Surface energy and mean nearest-neighbour distance of films that contain tin

Below, 7 films that contain tin are listed together with their surface energy and mean nearest-neighbour distance. All values were computed in SevenNet 0.13.0 with SevenNet-0+D3(BJ).

\begin{tabular}{lrrrr}
\hline
crystal & crystal structure & film & surface energy (J/m²) & mean nearest-neighbour distance (Å) \\
\hline
MgSnP2(110) & I-42d & 4.2 Å & 0.717 & 2.465 \\
SnS2(110) & Pa-3 & 4.5 Å & 0.176 & 2.314 \\
SrSnN2(100) & P4/nmm & 6.0 Å & 1.084 & 2.188 \\
Sr2TiSnO6(100) & I4/m & 11.2 Å & 1.306 & 2.062 \\
SnO2(101) & rutile & 10.7 Å & 1.615 & 2.047 \\
MgSnO3(11-20) & R-3 & 10.6 Å & 1.741 & 2.023 \\
GeSnO4(100) & P-42\_1m & 9.2 Å & 1.188 & 1.911 \\
\hline
\end{tabular}

A larger mean nearest-neighbour distance is, for most entries, accompanied by a lower surface energy. The trend does not hold for SnO2(101) and GeSnO4(100). Although the mean nearest-neighbour distance of SnO2(101), 2.047 Å, is larger than that of GeSnO4(100), 1.911 Å, the surface energy of SnO2(101) (1.615 J/m²) is higher than that of GeSnO4(100) (1.188 J/m²). Separating the 4 crystals that contain oxygen from the others gives mean surface energies of 1.462 J/m² and 0.659 J/m², respectively. With 1.741 J/m², MgSnO3(11-20) has the highest surface energy of all entries, whereas the surface energy of SnS2(110), 0.176 J/m², is the lowest.